### Calculated band gaps for crystals of two elements

For 9 crystals of two elements, band gaps were calculated with PBE+D3(BJ) in the unnamed plane-wave code. The table sums up what came out. Unlike the other columns, mean atomic mass follows from the chemical formula alone.

```
crystal     structure  mean atomic mass (u)  band gap (eV)
SnSe           I4/mmm                    99           0.70
HgTe           P3_121                   164           0.44
Zr2C           P4/nmm                    65           0.00
HgTe           P4/nmm                   164           0.00
NaI         rock salt                    75           3.80
Rb2S     antifluorite                    68           2.07
Bi4Te3           R-3m                   174           0.03
InSb        rock salt                   118           0.00
TiAl          WC type                    37           0.00
```

We could not find any clear link between mean atomic mass and band gap in these results.